The table lists the mean nearest-neighbour distance, formation energy and density of states near the Fermi level of 10 crystals of space group Fmmm that contain tungsten, as calculated with PBE in Quantum ESPRESSO.

```
crystal,mean nearest-neighbour distance (Å),formation energy (eV/atom),DOS within 0.2 eV of the Fermi level (states/eV per atom)
TaW6,2.7483,-0.03,0.392
TaW4,2.7505,-0.04,0.401
NbW2,2.7489,-0.05,0.457
TaW2,2.7514,-0.07,0.463
W5Mo2,2.7496,-0.01,0.493
W2Mo,2.7436,0.00,0.519
AgW4,2.7345,0.26,0.547
ReWB,2.3654,-0.22,0.555
AgW2,2.7250,0.43,0.724
TiW2,2.7388,-0.02,1.004
```

A tendency can be seen for the density of states near the Fermi level to be lower in crystals whose mean nearest-neighbour distance is larger. TaW2 and TaW6 go against this. Although the mean nearest-neighbour distance of TaW2 (2.7514 Å) is larger than that of TaW6 (2.7483 Å), a higher density of states near the Fermi level is obtained for TaW2: 0.463 states/eV per atom against 0.392 states/eV per atom.

Likewise, TiW2 is found to have a larger mean nearest-neighbour distance than ReWB (2.7388 Å and 2.3654 Å, respectively), yet a density of states near the Fermi level that is higher (1.004 states/eV per atom and 0.555 states/eV per atom). For TaW2, a mean nearest-neighbour distance of 2.7514 Å is calculated, which is the largest in the table. The smallest mean nearest-neighbour distance is that of ReWB, 2.3654 Å.